What we had here were 8 films with (010) faces that contain nitrogen, and for each of them we calculated the work function, surface energy and density of states near the Fermi level with PBE, using Quantum ESPRESSO.

```
crystal        crystal structure    film  work function (eV)  surface energy (J/m²)  DOS within 0.2 eV of the Fermi level (states/eV per atom)
ZrHfN2(010)                 C2/m   8.1 Å                3.39                    2.7                                                       0.58
Ta2Nb3N5(010)               Amm2  22.2 Å                4.48                    3.1                                                       0.26
Ti3MoN2(010)                Imm2   4.2 Å                3.28                    1.8                                                       0.97
Ti2NbN3(010)                Immm   4.3 Å                2.80                    1.2                                                       0.60
HfTiN(010)                Pmn2_1  10.4 Å                3.71                    2.7                                                       0.92
TaW2CN2(010)                Amm2   8.8 Å                4.62                    2.4                                                       0.42
WMo3N2(010)                 Imm2   8.5 Å                4.00                    2.0                                                       0.65
HfTi2N3(010)                Immm   6.5 Å                2.68                    1.3                                                       0.39
```

As a tendency rather than a strict rule, the crystals with the larger work functions also had the higher surface energies. Take WMo3N2(010) and ZrHfN2(010). WMo3N2(010) had a larger work function (4.00 eV vs. 3.39 eV) but a lower surface energy (2.0 J/m² vs. 2.7 J/m²), which went against the trend. Among the 4 crystals that contain titanium, the average work function was 3.12 eV, against 4.12 eV among all the others.